Calculations with PBE in VASP gave the volume per atom and density listed here for 8 crystals of space group P-3m1.

| crystal | volume per atom (Å³) | density (g/cm³) |
|---|---|---|
| Be2CdSe3 | 21.4 | 4.75 |
| V2SiN2 | 11.0 | 4.76 |
| In3PN2 | 15.8 | 7.05 |
| Hf3SnTe8 | 35.1 | 6.61 |
| Mg3Te2O | 25.4 | 3.75 |
| MgNiTe2 | 22.6 | 6.22 |
| KZr2Cl6 | 24.9 | 3.21 |
| VMo3S8 | 20.0 | 4.12 |

The volume per atom is largest for Hf3SnTe8 (35.1 Å³) and smallest for V2SiN2 (11.0 Å³). Here the density shows no consistent relation to the volume per atom. Dividing the mean atomic mass (in u) by the volume per atom (in Å³) and multiplying by 1.6605 gives the density in g/cm³. Averaged over the 3 crystals that contain tellurium, the volume per atom is 27.7 Å³. For the rest it is 18.6 Å³.